# Formation energy and shear modulus of crystals that contain silver

A table of 18 crystals that contain silver is given below, with the formation energy and shear modulus of each. These quantities were computed with PBEsol, and VASP 6.6.1 was used for the calculations.

```
crystal                formation energy (eV/atom)  shear modulus (GPa)
LiAg3H4F8 (R-3m)                          -1.5362                    6
LiAgTe (half-Heusler)                     -0.5319                   16
LiIn2AgSe4 (I-4)                          -0.6059                   14
YAg3B (Pm-3m)                              0.0730                   34
RbAg2I3 (Cmcm)                            -0.7915                    6
Li3Ag (P6_3/mmc)                          -0.1240                   14
In2Ni3Ag (P6/mmm)                          0.0331                   41
AgSbTe2 (R-3m)                            -0.0844                   22
Ag3IBr2 (I4/mmm)                          -0.3521                   12
Li2AgPb (F-43m)                           -0.2926                   19
InAgSe2 (P-4m2)                           -0.3600                   14
ZnAgPt2 (Pmmm)                            -0.2370                   50
BaAg2Se2 (I4/mmm)                         -0.8796                   22
GaAgHg2Te4 (I-4)                          -0.1818                   16
NbAg (Cmmm)                                0.2238                   46
Ca2ZnAg (Amm2)                            -0.2613                   16
Cu3Ag (Cu3Au type)                         0.0746                   51
Ag3SBr (R3)                               -0.1721                   13
```

In general, the formation energy tends to be higher where the shear modulus is higher. This is a tendency, not a strict rule. The trend does not hold everywhere. Compared with Ag3SBr, BaAg2Se2 has a higher shear modulus (22 GPa against 13 GPa), but its formation energy is lower (-0.8796 eV/atom against -0.1721 eV/atom).